Here are 6 films that contain manganese with their electron affinity, ionisation energy, mean nearest-neighbour distance and net spin moment per atom. Every value comes from a PBE calculation run in GPAW.

| crystal | crystal structure | film | electron affinity (eV) | ionisation energy (eV) | mean nearest-neighbour distance (Å) | net moment per atom (μB) |
|---|---|---|---|---|---|---|
| RbMnBr3(10-10) | P6_3/mmc | 19.8 Å | 3.45 | 4.644 | 2.892 | 1.0 |
| MnZnSO(11-20) | P3m1 | 5.5 Å | 3.93 | 4.557 | 2.036 | 1.2 |
| MnCdTe2(100) | Pmn2_1 | 4.6 Å | 3.97 | 5.007 | 2.701 | 1.2 |
| KMnS2(001) | C2/c | 4.9 Å | 4.26 | 4.399 | 2.438 | 1.0 |
| MgMnS2(010) | Cm | 7.3 Å | 4.46 | 5.050 | 2.405 | 1.2 |
| NaMnF4(001) | P2_1/c | 8.4 Å | 4.97 | 6.586 | 1.927 | 0.7 |

- Of all the crystals here, RbMnBr3(10-10) has the largest mean nearest-neighbour distance (2.892 Å) and NaMnF4(001) the smallest (1.927 Å).
- Here mean nearest-neighbour distance and electron affinity pull in opposite directions. Where the mean nearest-neighbour distance is larger, the electron affinity is usually smaller.
- Not every crystal fits. KMnS2(001) has a mean nearest-neighbour distance of 2.438 Å and MnZnSO(11-20) one of 2.036 Å, so the mean nearest-neighbour distance of KMnS2(001) is larger. Yet the electron affinity of KMnS2(001) is larger: 4.26 eV against 3.93 eV.